### Table of density of states near the Fermi level and Fermi velocity, crystals that contain nitrogen

Calculated values (RPBE, GPAW) of the density of states near the Fermi level and Fermi velocity are tabulated for 7 crystals that contain nitrogen. The crystal structures had been relaxed beforehand with PBE. The mean atomic mass is not a calculated result. It follows from the formula.

<table>
<tr><th>crystal</th><th>mean atomic mass (u)</th><th>DOS within 0.2 eV of the Fermi level (states/eV per atom)</th><th>mean Fermi velocity (×10⁵ m/s)</th></tr>
<tr><td>WMoN2 (P-3m1)</td><td>77.0</td><td>0.46</td><td>7.137</td></tr>
<tr><td>Ti2CN (P-3m1)</td><td>30.4</td><td>0.42</td><td>3.753</td></tr>
<tr><td>CrMoCN (R3m)</td><td>43.5</td><td>0.40</td><td>3.401</td></tr>
<tr><td>HfMoCN (R3m)</td><td>75.1</td><td>0.40</td><td>5.047</td></tr>
<tr><td>HfTiCN (P4/mmm)</td><td>63.1</td><td>0.31</td><td>6.412</td></tr>
<tr><td>GaInAsN (P3m1)</td><td>68.4</td><td>0.29</td><td>3.985</td></tr>
<tr><td>TaNbN2 (P-6m2)</td><td>75.5</td><td>0.19</td><td>4.270</td></tr>
</table>

WMoN2 has the highest Fermi velocity (7.137 ×10⁵ m/s) and CrMoCN the lowest Fermi velocity (3.401 ×10⁵ m/s). A higher Fermi velocity tends to go with a higher mean atomic mass, though not in every case. An exception is HfTiCN: its Fermi velocity is higher than that of TaNbN2 (6.412 ×10⁵ m/s against 4.270 ×10⁵ m/s), yet its mean atomic mass is lower (63.1 u against 75.5 u).